Table of maximum atomic spin moment and maximum gap near the Fermi level for point defects in crystals that contain magnesium

The table lists the maximum atomic spin moment and maximum gap near the Fermi level of 10 point defects in crystals that contain magnesium, calculated with WC in SIESTA. The crystal structures were relaxed beforehand with PBEsol.

```
crystal   crystal structure                                                                  defect  max. spin moment of an atom (μB)  max. gap near the Fermi level (eV)
MgO               rock salt                                              Cu-doped, cell of 32 atoms                              0.58                                 3.0
Mg3ZnO4                R-3m                              Mg vacancy (site 2 of 2), cell of 31 atoms                              0.21                                 3.3
MgZn2Te3               Imm2                                              Bi-doped, cell of 30 atoms                              0.56                                 0.9
MgZnO2                I-42d  Mg vacancy, +0.75% biaxial strain in the (001) plane, cell of 31 atoms                              0.41                                 1.7
MgSnO2               P2_1/m                                              Ga-doped, cell of 32 atoms                              0.46                                 0.5
Mg3H2Cl4             I4/mmm                              Mg vacancy (4-fold site), cell of 35 atoms                              0.15                                 3.7
NaMgF3                 Cmcm                                                                16.7% Ga                              0.42                                 4.4
MgCd2AsP               P3m1               Cd vacancy (next to 3 As, 3 Cd and 1 P), cell of 29 atoms                              0.00                                 0.3
Mg3Zn2O5               C2/m                                              Au-doped, cell of 30 atoms                              0.45                                 0.8
MgTe               wurtzite                                              Sb-doped, cell of 36 atoms                              0.47                                 2.1
```

In this table there is no clear relation between the maximum atomic spin moment and the maximum gap near the Fermi level. The largest maximum atomic spin moment here belongs to Cu-doped MgO (0.58 μB), and the smallest to the Cd vacancy in MgCd2AsP (0.00 μB).